## Results for crystals of space group P3m1: densities of states near the Fermi level

Using SIESTA 5.4.2 at the LDA level, I obtained the densities of states near the Fermi level of 9 crystals of space group P3m1, as listed below. All structures were first relaxed with rev-vdW-DF2, and I used them as they were. The column of mean atomic mass needs no calculation, since the formula determines it.

| crystal | mean atomic mass (u) | DOS within 0.2 eV of the Fermi level (states/eV per atom) |
|---|---|---|
| TiWSeS3 | 67.8 | 0.28 |
| VPt2Se3S3 | 86.0 | 0.30 |
| Si2SnC3 | 35.2 | 0.30 |
| Si2SnPbC2 | 67.7 | 0.30 |
| Si3Sn2Pb2C3 | 77.2 | 0.33 |
| HfMoTeSe3 | 106.5 | 0.37 |
| SiSbI | 92.2 | 0.45 |
| CdGe2SnTe5 | 112.7 | 0.60 |
| Re2SeS3 | 91.3 | 0.83 |

In most cases, the crystal with the higher density of states near the Fermi level also has the higher mean atomic mass. The tendency does not hold for Si2SnC3 and TiWSeS3: although the density of states near the Fermi level of Si2SnC3 (0.30 states/eV per atom) is higher than that of TiWSeS3 (0.28 states/eV per atom), the mean atomic mass of Si2SnC3 (35.2 u) is lower than that of TiWSeS3 (67.8 u). Likewise, Re2SeS3 has a higher density of states near the Fermi level than HfMoTeSe3 (0.83 states/eV per atom against 0.37 states/eV per atom), but I find its mean atomic mass to be lower: 91.3 u against 106.5 u. Averaged over the 3 crystals that contain carbon, the density of states near the Fermi level is 0.31 states/eV per atom. The remaining crystals average 0.47 states/eV per atom. Among these crystals, the density of states near the Fermi level of Re2SeS3 is highest, at 0.83 states/eV per atom, while that of TiWSeS3 is lowest, at 0.28 states/eV per atom.